### Crystals that contain sulfur: minimum direct gaps

Here are the minimum direct gaps of 8 crystals that contain sulfur, as obtained from r2SCAN+rVV10 calculations with VASP 6.6.1. The crystal structures were relaxed with r2SCAN+D3(BJ) beforehand, and these calculations use those geometries. The mean atomic mass is not a calculated result. It follows directly from the chemical formula.

| crystal | mean atomic mass (u) | minimum direct gap (eV) |
|---|---|---|
| Ga4In4Se7S (Pm) | 83 | 0.92 |
| Mo4TeSe4S3 (Cm) | 77 | 1.15 |
| SnSeS (P2_1/m) | 77 | 1.28 |
| W3MoS8 (Imm2) | 75 | 1.72 |
| Mo2SeS3 (P2_1/m) | 61 | 1.53 |
| SBr (Aea2) | 56 | 2.35 |
| AsS (P2_1/c) | 53 | 1.99 |
| As2S3 (Pnma) | 49 | 1.38 |

- The mean atomic mass and the minimum direct gap tend to move in opposite directions in this table.
- W3MoS8 and As2S3 go against this: the mean atomic mass of W3MoS8 is higher (75 u against 49 u), yet its minimum direct gap is larger (1.72 eV against 1.38 eV).
- The extremes of the minimum direct gap are SBr at 2.35 eV and Ga4In4Se7S at 0.92 eV.